### The distance to the site's neighbours and substitution energy of iodine-doped crystals

We collect here the distance to the site's neighbours and substitution energy of 8 iodine-doped crystals. rVV10 calculations in the unnamed plane-wave code provide every value.

```
crystal    crystal structure                     defect  mean distance to neighbours (Å)  substitution energy (eV)
HfTe2              CdI2 type  I-doped, cell of 27 atoms                             3.04                     -0.50
Zr3Te2                I4/mmm  I-doped, cell of 25 atoms                             3.06                      0.11
Ge4TeSe2S                 Pm  I-doped, cell of 32 atoms                             3.06                      0.49
Bi3Se4                  R-3m  I-doped, cell of 28 atoms                             3.33                      0.52
Hf2PtS6                P-3m1  I-doped, cell of 36 atoms                             2.97                      0.96
W4Se7S                    Pm  I-doped, cell of 24 atoms                             2.84                      1.61
GaS                 P6_3/mmc  I-doped, cell of 32 atoms                             2.85                      1.77
W2SeS3                  P3m1  I-doped, cell of 24 atoms                             2.87                      2.35
```

A higher substitution energy usually goes with a smaller distance to the site's neighbours, although the trend is not strict. I-doped Bi3Se4 and I-doped HfTe2 run against this trend: I-doped Bi3Se4 has the higher substitution energy (0.52 eV against -0.50 eV), yet its distance to the site's neighbours is larger, 3.33 Å against 3.04 Å. We also find the reverse behaviour for I-doped W2SeS3 and I-doped W4Se7S: the substitution energy of I-doped W2SeS3 (2.35 eV) is higher than that of I-doped W4Se7S (1.61 eV), but the distance to the site's neighbours of I-doped W2SeS3 (2.87 Å) is larger than that of I-doped W4Se7S (2.84 Å). At the top of the range in substitution energy stands I-doped W2SeS3 with 2.35 eV. At the bottom stands I-doped HfTe2 with -0.50 eV. The 3 crystals that contain tellurium have a mean substitution energy of 0.03 eV, the others one of 1.44 eV.

These energies describe neutral defects, for atoms exchanged with the pure elements.